The volume per atom, elastic constant C13, elastic constant C12 and Poisson's ratio of crystals of space group R-3m

The table below lists the calculated volume per atom, elastic constant C13, elastic constant C12 and Poisson's ratio of 9 crystals of space group R-3m. All values were obtained with PET-OMat-S in UPET.

| crystal | volume per atom (Å³) | C13 (GPa) | C12 (GPa) | Poisson's ratio |
|---|---|---|---|---|
| MgAl3Si8 | 18.1 | 42.32 | 51.8 | 0.31 |
| InAgSe2 | 23.0 | 44.43 | 43.9 | 0.37 |
| Al2NiCu5 | 12.2 | 70.33 | 106.9 | 0.39 |
| FePd | 13.9 | 97.70 | 122.0 | 0.33 |
| In2AsP | 22.5 | 45.17 | 37.6 | 0.30 |
| Al2Co5Pt | 12.1 | 105.62 | 149.0 | 0.40 |
| FePtSi4 | 14.5 | 122.79 | 121.4 | 0.36 |
| SrHfN2 | 14.4 | 63.82 | 79.9 | 0.21 |
| In2SbP | 25.1 | 36.99 | 37.0 | 0.33 |

The table points to an inverse tendency: the volume per atom mostly declines as the elastic constant C12 grows. One departure from the rule concerns InAgSe2 and In2AsP. Although InAgSe2 has the higher elastic constant C12 (43.9 GPa, compared with 37.6 GPa), its volume per atom of 23.0 Å³ is larger than the 22.5 Å³ of In2AsP. Of all the entries, In2SbP shows the largest volume per atom and Al2Co5Pt the smallest: 25.1 Å³ against 12.1 Å³. Those 3 crystals that contain indium average 23.5 Å³ in volume per atom, while the remaining ones average 14.2 Å³.